### Crystals of space group Imm2: density and band gap

Listed are 10 crystals of space group Imm2 with their density and band gap, as calculated with LDA in VASP.

| crystal | density (g/cm³) | band gap (eV) |
|---|---|---|
| Si5Ge | 2.9 | 0.43 |
| Al2GaAsP2 | 3.5 | 1.30 |
| Mg4PbSe5 | 4.2 | 1.39 |
| Ga2InP3 | 4.5 | 1.27 |
| Si2Ge2SnC | 4.9 | 0.00 |
| Ge9Sn | 5.4 | 0.00 |
| Mg2Pb3SeS4 | 6.4 | 0.58 |
| Hf4Nb3 | 12.3 | 0.00 |
| Hf4Ta3 | 15.5 | 0.00 |
| Hf4W3 | 16.6 | 0.00 |

- The density broadly runs against the band gap: crystals whose band gap is larger mostly have a lower density.
- Although the band gap of Mg4PbSe5 is larger than that of Si5Ge (1.39 eV against 0.43 eV), its density is higher (4.2 g/cm³ against 2.9 g/cm³).
- Crystals that contain hafnium, 3 in number, average a band gap of 0.00 eV, the others 0.71 eV.